## Formation energy and longitudinal speed of sound of crystals that contain tungsten

Below you will find 10 crystals that contain tungsten, each with its formation energy and longitudinal speed of sound as calculated in VASP with r2SCAN.

| crystal | structure | formation energy (eV/atom) | longitudinal speed of sound (km/s) |
|---|---|---|---|
| Au7W | Fm-3m | 0.404 | 3.3 |
| AlW | Cmmm | -0.018 | 5.4 |
| WB2 | P6/mmm | -0.035 | 6.5 |
| NbW | Cmmm | -0.048 | 5.0 |
| Ni4W | I4/m | -0.060 | 5.7 |
| W3P2N | R32 | -0.101 | 5.7 |
| HfW2 | cubic Laves | -0.175 | 4.7 |
| TaAl10W | P312 | -0.194 | 6.8 |
| NbAl6W | Cmmm | -0.314 | 6.9 |
| ScWO4 | Cmmm | -2.861 | 7.0 |

On the whole, the formation energy goes down as the longitudinal speed of sound goes up: where the longitudinal speed of sound is higher, the formation energy is mostly lower. The tendency does not hold for WB2 and HfW2. Although WB2 has a higher longitudinal speed of sound (6.5 km/s against 4.7 km/s), its formation energy (-0.035 eV/atom) is higher than that of HfW2 (-0.175 eV/atom). A similar longitudinal speed of sound does not guarantee a similar formation energy. NbAl6W and ScWO4 sit at 6.9 km/s and 7.0 km/s, yet their formation energy values are -0.314 eV/atom and -2.861 eV/atom. Of the crystals in the table, ScWO4 has the highest longitudinal speed of sound (7.0 km/s) and Au7W the lowest longitudinal speed of sound (3.3 km/s).